We have now calculated the densities of states near the Fermi level for 12 crystals that contain indium, using LDA in Quantum ESPRESSO, and the results are collected in the table. All geometries come from an earlier relaxation with r2SCAN. The mean atomic mass is given by the formula of each crystal and is not an output of the calculations.

| crystal | structure | mean atomic mass (u) | DOS within 0.2 eV of the Fermi level (states/eV per atom) |
|---|---|---|---|
| In2GeS4 | I-4m2 | 61.5 | 0.18 |
| InAg2 | P6_3/mmc | 110.2 | 0.25 |
| Li2InCd | F-43m | 60.3 | 0.26 |
| Zn2InN | R-3m | 64.9 | 0.26 |
| In2AgAu2 | P-3m1 | 146.3 | 0.27 |
| Mg2InN | R-3m | 44.4 | 0.28 |
| In4Au3Sn2 | P-3m1 | 143.1 | 0.36 |
| InCd2N | R-3m | 88.4 | 0.40 |
| GaIn3 | Cmmm | 103.5 | 0.41 |
| Nb2InC | P6_3/mmc | 78.2 | 0.46 |
| La3InN | Pm-3m | 109.1 | 0.54 |
| InFeO3 | R3c | 43.7 | 0.59 |

InFeO3 comes out on top for density of states near the Fermi level with 0.59 states/eV per atom, while In2GeS4 sits at the bottom with 0.18 states/eV per atom. Knowing the mean atomic mass of a crystal in this table tells us little about its density of states near the Fermi level. With a mean atomic mass of 44.4 u for Mg2InN and 43.7 u for InFeO3, the two are close, yet the density of states near the Fermi level is 0.28 states/eV per atom for Mg2InN and 0.59 states/eV per atom for InFeO3.